Here we have 9 point defects in crystals that contain carbon, and the table gives their distance to the site's neighbours and change in volume per atom as we calculate them with PBE+D3(BJ) in VASP 6.6.1.

```
crystal   crystal structure                                            defect  mean distance to neighbours (Å)  change in volume (%)
As2TeC2               P-3m1                         I-doped, cell of 35 atoms                           2.4085                  0.02
Si8GeC7                  Pm                                           12.5% P                           1.8611                 -0.47
SnC             zinc blende                         N-doped, cell of 32 atoms                           2.2121                  0.16
Ti2CO2                I-4m2                        As-doped, cell of 25 atoms                           2.5916                  1.12
ZnSnTeC          I2_12_12_1     25% Sb, −1% biaxial strain in the (001) plane                           2.2159                  0.70
SiC                    Cmmm                         O-doped, cell of 28 atoms                           1.4949                 -0.87
Be3CS                  P3m1  25% Cl, −1.2% biaxial strain in the (0001) plane                           2.1665                 12.58
Li3LaSeC               P3m1                        As-doped, cell of 24 atoms                           2.5784                  0.26
CuC2S2N2                P-1                                           12.5% B                           1.2842                 -0.66
```

When the change in volume per atom goes up, the distance to the site's neighbours mostly goes up with it. One exception shows up with Be3CS with 25% Cl and I-doped As2TeC2: Be3CS with 25% Cl has the larger change in volume per atom (12.58 % against 0.02 %), and still its distance to the site's neighbours is smaller, 2.1665 Å against 2.4085 Å. Be3CS with 25% Cl has the largest change in volume per atom in the table, 12.58 %, and O-doped SiC has the smallest, -0.87 %.